**A table of formation energy, density and volume per atom for crystals that contain iron**

We calculated the formation energy, density and volume per atom of 10 crystals that contain iron with MACE-MPA-0. The calculations used MACE. The table gives the results.

| crystal | structure | formation energy (eV/atom) | density (g/cm³) | volume per atom (Å³) |
|---|---|---|---|---|
| Fe2Ru | Fmmm | 0.17 | 9.13 | 12.9 |
| Fe2Co2Ni2PdPt | R3m | 0.02 | 10.58 | 12.7 |
| FeCo2Ni | Pmm2 | 0.02 | 8.62 | 11.2 |
| FeCo3Ni3Pt | P-4m2 | -0.04 | 10.67 | 11.7 |
| VFe3 | Cu3Au type | -0.05 | 8.16 | 11.1 |
| FeCoSn2 | P6/mmm | -0.07 | 8.41 | 17.4 |
| LuFeBC | P4mm | -0.25 | 9.03 | 11.7 |
| RbFe2As2 | I4/mmm | -0.27 | 5.58 | 20.7 |
| VFeB8 | P2/m | -0.28 | 4.31 | 7.4 |
| MnFe3Ni2B6 | Amm2 | -0.33 | 7.16 | 7.8 |

FeCo3Ni3Pt has the highest density, 10.67 g/cm³. VFeB8 has the lowest density, 4.31 g/cm³. Density and formation energy mostly rise together. A higher density usually comes with a higher formation energy.

FeCo3Ni3Pt and Fe2Ru go against this trend. The density of FeCo3Ni3Pt is higher (10.67 g/cm³ against 9.13 g/cm³). Yet its formation energy is lower: -0.04 eV/atom against 0.17 eV/atom. LuFeBC and VFe3 also break the trend. LuFeBC has the higher density (9.03 g/cm³ vs. 8.16 g/cm³), yet its formation energy is lower than that of VFe3 (-0.25 eV/atom vs. -0.05 eV/atom). The 4 crystals that contain cobalt have a mean density of 9.57 g/cm³. The others have a mean of 7.23 g/cm³.